For 6 point defects in crystals that contain hafnium I calculated the outward shift of the neighbours, gap between filled and empty levels and maximum shift of a host atom with PBEsol, using VASP. The results are in the table below.

```
crystal,crystal structure,defect,mean outward shift of neighbours (Å),gap between filled and empty levels (eV),max. shift of a host atom (Å)
ZrHf2TiO8,I-42m,"Ti-on-Hf antisite, cell of 24 atoms",-0.162,3.115,0.249
Hf3Si3N8,R3,"N vacancy (next to 1 Si), cell of 27 atoms",-0.094,0.375,0.564
HfTe2,–,"Te-on-Hf antisite, sheet, cell of 36 atoms",0.087,0.033,0.112
HfTi3O8,Cm,"Ti vacancy (site 1 of 3), cell of 35 atoms",0.141,0.000,0.503
HfSiS,P4/nmm,"Si vacancy, −1% biaxial strain in the (001) plane, cell of 23 atoms",-0.019,0.000,0.078
ZrHf3O8,P1,"Hf vacancy (site 1 of 3), cell of 35 atoms",0.202,0.000,0.643
```

The largest outward shift of the neighbours in the table belongs to the Hf vacancy in ZrHf3O8 (0.202 Å), the smallest to the Ti-on-Hf antisite in ZrHf2TiO8 (-0.162 Å). Crystals with a larger outward shift of the neighbours mostly have a smaller gap between filled and empty levels, though not in every case. One exception is the Te-on-Hf antisite in HfTe2: its outward shift of the neighbours is larger than that of the Si vacancy in HfSiS (0.087 Å against -0.019 Å), yet its gap between filled and empty levels is larger (0.033 eV against 0.000 eV).